Selected crystals of space group I4/mmm: calculated maximum zone-centre phonon frequency without LO shift and minimum optical phonon frequency

The 10 crystals of space group I4/mmm below are listed with their maximum zone-centre phonon frequency without LO shift and minimum optical phonon frequency, computed by PBEsol in VASP.

\begin{tabular}{lrr}
\hline
crystal & max. phonon at Γ, no LO shift (cm⁻¹) & min. optical phonon at Γ (cm⁻¹) \\
\hline
Y4AlN5 & 781.9 & -304 \\
YRh2Si2 & 458.4 & 138 \\
Al2Ni & 453.7 & 203 \\
TaAl3 & 360.8 & 163 \\
Li2Ag3 & 356.2 & 79 \\
Ba3SeO2 & 292.1 & -125 \\
BaSe2 & 271.7 & 49 \\
MoAs2 & 223.2 & 139 \\
Hf2Zn & 168.3 & 122 \\
La2Hg & 98.3 & 69 \\
\hline
\end{tabular}

No trend linking minimum optical phonon frequency to maximum zone-centre phonon frequency without LO shift is evident in the data. The minimum optical phonon frequency ranges from -304 cm⁻¹ for Y4AlN5 to 203 cm⁻¹ for Al2Ni.

A negative value in the phonon table stands for an imaginary frequency. The presence of an imaginary frequency means the structure is not stable as given.